The following 18 crystals that contain aluminium are listed with their density of states near the Fermi level and Fermi velocity, as calculated in VASP with r2SCAN. The crystal structures were relaxed beforehand with PBEsol. The mean atomic mass is not a calculated result. It follows from the formula.

| crystal | DOS within 0.2 eV of the Fermi level (states/eV per atom) | mean Fermi velocity (×10⁵ m/s) | mean atomic mass (u) |
|---|---|---|---|
| AlRhRu (Pmmm) | 1.23 | 3.1 | 76.99 |
| AlFe3 (Fm-3m) | 0.92 | 3.1 | 48.63 |
| AlPd3 (Cu3Au type) | 0.74 | 3.7 | 86.56 |
| AlMo3 (Immm) | 0.70 | 4.0 | 78.71 |
| AlRh (P3m1) | 0.65 | 5.0 | 64.95 |
| AlPt3 (Cu3Au type) | 0.64 | 4.0 | 153.06 |
| TiAlN2 (P-4m2) | 0.52 | 3.3 | 25.72 |
| Al3Co (P-6m2) | 0.51 | 4.6 | 34.97 |
| TiAlN2 (P3m1) | 0.50 | 2.1 | 25.72 |
| AlCuIr (P3m1) | 0.41 | 6.0 | 94.25 |
| Al2NiRh (P4/mmm) | 0.40 | 4.7 | 53.89 |
| ZnAlGe (P4mm) | 0.37 | 11.3 | 55.00 |
| AlCoAu (P3m1) | 0.37 | 5.3 | 94.30 |
| AlGa (C2/m) | 0.37 | 13.4 | 48.35 |
| AlAg (P4/mmm) | 0.35 | 9.3 | 67.43 |
| TiAlNiRu (P4mm) | 0.32 | 4.2 | 58.65 |
| AlGaSbAs (C2/m) | 0.32 | 11.6 | 73.35 |
| AlRh (CsCl type) | 0.24 | 6.1 | 64.95 |

Density of states near the Fermi level ranges from 0.24 states/eV per atom for AlRh (CsCl type) to 1.23 states/eV per atom for AlRhRu. Density of states near the Fermi level and Fermi velocity tend to move in opposite directions: where density of states near the Fermi level is higher, Fermi velocity is mostly lower. Against the tendency: density of states near the Fermi level 0.70 states/eV per atom for AlMo3 and 0.50 states/eV per atom for TiAlN2 (P3m1), Fermi velocity 4.0 ×10⁵ m/s and 2.1 ×10⁵ m/s. The Fermi velocity of AlMo3 is thus higher despite its higher density of states near the Fermi level. Likewise, AlCuIr has a higher density of states near the Fermi level than TiAlNiRu (0.41 states/eV per atom against 0.32 states/eV per atom) and still a higher Fermi velocity (6.0 ×10⁵ m/s against 4.2 ×10⁵ m/s).